Below are 7 crystals of space group P2/m, each with its maximum zone-centre phonon frequency without LO shift, shear modulus and minimum optical phonon frequency as calculated with SevenNet-0+D3(BJ) in SevenNet.

\begin{tabular}{lrrr}
\hline
crystal & max. phonon at Γ, no LO shift (cm⁻¹) & shear modulus (GPa) & min. optical phonon at Γ (cm⁻¹) \\
\hline
Li6LaYAs4 & 405.1 & 33.5 & 77.35 \\
CaZnCl4 & 275.6 & 10.3 & 68.98 \\
TaSbBr8 & 229.3 & 6.0 & -25.45 \\
BiSbTeSe2 & 173.6 & 14.2 & 33.30 \\
HfPtS4 & 339.9 & 16.0 & 42.46 \\
ZnCdCl4 & 238.0 & 9.9 & 53.60 \\
HfSnSe2S2 & 278.9 & 16.8 & 55.92 \\
\hline
\end{tabular}

The shear modulus ranges from 6.0 GPa for TaSbBr8 to 33.5 GPa for Li6LaYAs4. The table shows a tendency for the shear modulus to increase along with the maximum zone-centre phonon frequency without LO shift. Counter to this tendency, the shear modulus of ZnCdCl4 (9.9 GPa) is lower than that of BiSbTeSe2 (14.2 GPa), even though the maximum zone-centre phonon frequency without LO shift of ZnCdCl4 is higher (238.0 cm⁻¹ vs 173.6 cm⁻¹). We report imaginary phonon frequencies as negative numbers in the table. A structure with one or more of them is not stable in this form.